The table below gives the net spin moment per atom, degree of spin polarisation near the Fermi level and density of states near the Fermi level of 10 crystals of three elements, calculated with LAK in VASP. The calculations used crystal structures that had previously been relaxed with PBEsol. The column for mean atomic mass requires no calculation, since it follows from the formula.

```
crystal   structure  net moment per atom (μB)  mean atomic mass (u)  degree of spin polarisation (%)  DOS within 0.2 eV of the Fermi level (states/eV per atom)
V2TeSe         C2/m                      0.94                  77.1                            25.49                                                       0.30
VAlO3           R32                      0.40                  25.2                           100.00                                                       0.53
Nb2CrN3      I4/mmm                      0.49                  46.6                            19.50                                                       0.39
Fe2NiPt        Pmmm                      1.76                  91.4                            54.75                                                       0.55
Fe4CoNi3       P4mm                      1.88                  57.3                            67.12                                                       0.71
Mn2FePd3       Pmmm                      2.04                  80.8                            45.09                                                       0.42
CrGaP         P-62m                      0.56                  50.9                             4.40                                                       0.51
CoCuPd        P-3m1                      0.71                  76.3                            58.08                                                       0.66
Co6NiPd          Pm                      1.55                  64.8                            65.32                                                       0.73
NbMnPb        P-62m                      1.07                 118.3                            37.09                                                       0.55
```

The degree of spin polarisation near the Fermi level ranges from 4.40 % for CrGaP to 100.00 % for VAlO3. The density of states near the Fermi level and the degree of spin polarisation near the Fermi level tend to rise together: crystals with a higher density of states near the Fermi level mostly show a higher degree of spin polarisation near the Fermi level. This does not hold for CoCuPd and VAlO3. The density of states near the Fermi level of CoCuPd is higher, at 0.66 states/eV per atom against 0.53 states/eV per atom, but its degree of spin polarisation near the Fermi level is lower, at 58.08 % against 100.00 %.